Below are ionisation energy, electron affinity and minimum direct gap of 7 films that contain sulfur. All values come from HSE03 calculations in VASP. The underlying structures come from a prior relaxation with r2SCAN.

```
crystal            crystal structure    film  ionisation energy (eV)  electron affinity (eV)  minimum direct gap (eV)
Na2S(111)               antifluorite  11.3 Å                    4.55                   1.436                      3.1
SnPb4TeS4(11-20)                 R3m   4.2 Å                    4.81                   3.065                      1.8
SnPb4Te3S2(11-20)               R-3m   8.8 Å                    4.92                   3.527                      1.5
CuInS2(110)                    I-42d   7.8 Å                    5.68                   4.131                      1.6
Cd2HgTeS2(11-20)                P3m1   6.4 Å                    5.84                   3.892                      2.0
CdHgSeS(11-20)                   R3m   8.5 Å                    6.09                   4.393                      1.7
ZrSnS4(110)                     Imma  10.3 Å                    6.68                   4.915                      1.8
```

The highest ionisation energy is found for ZrSnS4(110) and the lowest ionisation energy for Na2S(111), at 6.68 eV and 4.55 eV. In most cases, the ionisation energy increases as the electron affinity does. Against this tendency, CuInS2(110) has a larger electron affinity than Cd2HgTeS2(11-20) (4.131 eV against 3.892 eV) and still a lower ionisation energy (5.68 eV against 5.84 eV).